Band gap, effective hole mass and maximum zone-centre phonon frequency without LO shift for a set of crystals that contain rubidium

For 8 crystals that contain rubidium, the band gap, effective hole mass and maximum zone-centre phonon frequency without LO shift given here were calculated with PBEsol, using VASP.

| crystal | band gap (eV) | hole mass (mₑ) | max. phonon at Γ, no LO shift (cm⁻¹) |
|---|---|---|---|
| CsRbO2 (Imm2) | 1.75 | 1.78 | 838.0 |
| RbBiF4 (R-3m) | 4.65 | 2.72 | 425.3 |
| RbMgBi (P4/nmm) | 0.37 | 0.40 | 242.4 |
| RbYTe2 (R-3m) | 1.16 | 0.32 | 178.6 |
| RbTe (Pbam) | 0.85 | 0.55 | 157.0 |
| RbInBrCl (P4mm) | 2.42 | 1.14 | 132.7 |
| Rb3I2Br (P4/mmm) | 3.32 | 0.90 | 99.2 |
| RbI (rock salt) | 3.79 | 1.05 | 73.7 |

The band gap ranges from 0.37 eV for RbMgBi to 4.65 eV for RbBiF4. In general, the effective hole mass tends to be larger where the band gap is larger, though not in every case. For Rb3I2Br (band gap 3.32 eV, effective hole mass 0.90 mₑ) and CsRbO2 (band gap 1.75 eV, effective hole mass 1.78 mₑ), the tendency fails: the larger band gap belongs to Rb3I2Br, yet its effective hole mass is smaller.